# Calculated volume per atom, formation energy and net spin moment per atom of crystals that contain aluminium

Calculations with PBE in Quantum ESPRESSO 7.5 gave the volume per atom, formation energy and net spin moment per atom of 7 crystals that contain aluminium, which are listed in the table.

\begin{tabular}{lrrrr}
\hline
crystal & structure & volume per atom (Å³) & formation energy (eV/atom) & net moment per atom (μB) \\
\hline
Cr4AlCuS8 & F-43m & 17.6 & -0.777 & 0.857 \\
Ti6CrAlC4 & P-6m2 & 12.5 & -0.663 & 0.180 \\
Mn2AlB2 & Cmmm & 9.1 & -0.475 & 0.175 \\
Al3Ni12Hg & P4/mmm & 11.8 & -0.273 & 0.194 \\
MnZnAlCu & P4mm & 13.2 & -0.143 & 0.626 \\
Al2Cu3Ru3 & R-3m & 13.5 & -0.049 & 0.282 \\
VAlBi & P3\_112 & 18.8 & 0.224 & 0.234 \\
\hline
\end{tabular}

A larger volume per atom tended to go with a larger net spin moment per atom. An exception appeared between VAlBi and MnZnAlCu. The volume per atom was 18.8 Å³ for VAlBi and 13.2 Å³ for MnZnAlCu, but the net spin moment per atom was 0.234 μB and 0.626 μB, so the net spin moment per atom of VAlBi was smaller. The largest volume per atom in the table belonged to VAlBi (18.8 Å³), the smallest to Mn2AlB2 (9.1 Å³).